## Formation energy, mean nearest-neighbour distance, density and density of states near the Fermi level for crystals of three elements

The formation energy, mean nearest-neighbour distance, density and density of states near the Fermi level given below for 15 crystals of three elements were obtained from r2SCAN calculations performed with the unnamed code.

```
crystal      structure  formation energy (eV/atom)  mean nearest-neighbour distance (Å)  density (g/cm³)  DOS within 0.2 eV of the Fermi level (states/eV per atom)
RbAuTe2       P6_3/mmc                     -0.3171                                3.082              6.7                                                      1.040
NiPdW2            Pmmm                      0.1618                                2.606             15.6                                                      0.882
Ti2Al5W         P4/mmm                     -0.3167                                2.750              5.5                                                      0.473
NiAg2Sn             Pm                      0.1018                                2.683              9.7                                                      0.415
Zr2InN        P6_3/mmc                     -1.2292                                2.486              7.4                                                      0.403
CoCuSn4         P4/mmm                      0.0645                                2.696              8.1                                                      0.392
HfMo3N4          P-3m1                     -0.7016                                2.193             10.4                                                      0.355
Al4CoNi3        P4/mmm                     -0.6504                                2.473              6.1                                                      0.354
InNi2Cu         P4/mmm                     -0.0526                                2.604              9.5                                                      0.351
Al2CuRh        Heusler                     -0.6728                                2.576              7.0                                                      0.334
Ta2AlC             R3m                     -0.6082                                2.341             11.7                                                      0.304
AlGaAu    half-Heusler                     -0.3526                                2.611              8.9                                                      0.277
Hf2GaC            R-3m                     -0.8533                                2.429             11.3                                                      0.252
MgHf3N4          Pm-3m                     -1.8302                                2.243             11.3                                                      0.143
Sc3ZrN4          Pm-3m                     -2.1820                                2.258              5.1                                                      0.139
```

As a rule, though not in every case, the mean nearest-neighbour distance is larger for crystals whose density of states near the Fermi level is higher. HfMo3N4 and AlGaAu provide a counterexample. The density of states near the Fermi level of HfMo3N4 is higher (0.355 states/eV per atom against 0.277 states/eV per atom), but the mean nearest-neighbour distance of HfMo3N4 is smaller (2.193 Å against 2.611 Å). Across the table, the density of states near the Fermi level is highest for RbAuTe2 (1.040 states/eV per atom) and lowest for Sc3ZrN4 (0.139 states/eV per atom).